The table below collects the minimum direct gap, effective electron mass, mean nearest-neighbour distance and effective hole mass of 10 crystals that contain boron, all of which were calculated at the rVV10 level with the unnamed plane-wave code.

| crystal | structure | minimum direct gap (eV) | electron mass (mₑ) | mean nearest-neighbour distance (Å) | hole mass (mₑ) |
|---|---|---|---|---|---|
| Al2GaB3N6 | P-6m2 | 1.6 | 0.8 | 1.68 | 0.53 |
| B6PN5 | R32 | 1.9 | 0.7 | 1.50 | 0.47 |
| AlBP2 | Amm2 | 0.9 | 0.6 | 2.00 | 0.74 |
| GaB3P2N2 | Pmm2 | 1.4 | 0.5 | 1.62 | 0.42 |
| ScGaBN3 | Amm2 | 1.3 | 0.4 | 1.70 | 3.21 |
| ScBN2 | Pmma | 1.2 | 0.3 | 1.62 | 0.69 |
| AlGaBN3 | P-3m1 | 1.4 | 0.3 | 1.74 | 0.50 |
| AlB5As6 | P-62m | 0.6 | 0.3 | 2.01 | 0.54 |
| AlB5P6 | P-62m | 0.7 | 0.3 | 1.91 | 0.69 |
| B2PN | C2/m | 1.2 | 0.3 | 1.57 | 0.60 |

On the whole, the minimum direct gap and the mean nearest-neighbour distance move in opposite directions: where the minimum direct gap is larger, the mean nearest-neighbour distance is usually smaller. One pair that goes against it is Al2GaB3N6 and B2PN. Although Al2GaB3N6 has the larger minimum direct gap, 1.6 eV compared with 1.2 eV, its mean nearest-neighbour distance of 1.68 Å is larger than the 1.57 Å of B2PN. Those 7 crystals in the table that contain nitrogen show a mean minimum direct gap of 1.4 eV, the rest one of 0.7 eV. At one end of the range of minimum direct gaps stands B6PN5 with 1.9 eV, at the other AlB5As6 with 0.6 eV.